## Crystals of the CsCl type: Fermi velocity and maximum atomic spin moment

The table lists Fermi velocity and maximum atomic spin moment for 9 crystals of the CsCl type, all calculated with LDA in Elk. All structures come from an earlier relaxation with PBEsol, a different method.

| crystal | mean Fermi velocity (×10⁵ m/s) | max. spin moment of an atom (μB) |
|---|---|---|
| HfCu | 2.756 | 0.000 |
| RhRu | 2.806 | 0.000 |
| NiCu | 2.065 | 0.000 |
| FeNi | 2.236 | 0.000 |
| CoSi | 2.547 | 0.282 |
| AlFe | 3.209 | 0.688 |
| VFe | 2.599 | 0.744 |
| ErMg | 0.580 | 2.340 |
| FePd | 2.609 | 2.966 |

AlFe shows the highest Fermi velocity here (3.209 ×10⁵ m/s), ErMg the lowest (0.580 ×10⁵ m/s). The maximum atomic spin moment does not follow the Fermi velocity in any clear way across these crystals. A clear contrast appears between VFe and FePd: nearly equal in Fermi velocity (2.599 ×10⁵ m/s, 2.609 ×10⁵ m/s), they differ in maximum atomic spin moment (0.744 μB, 2.966 μB).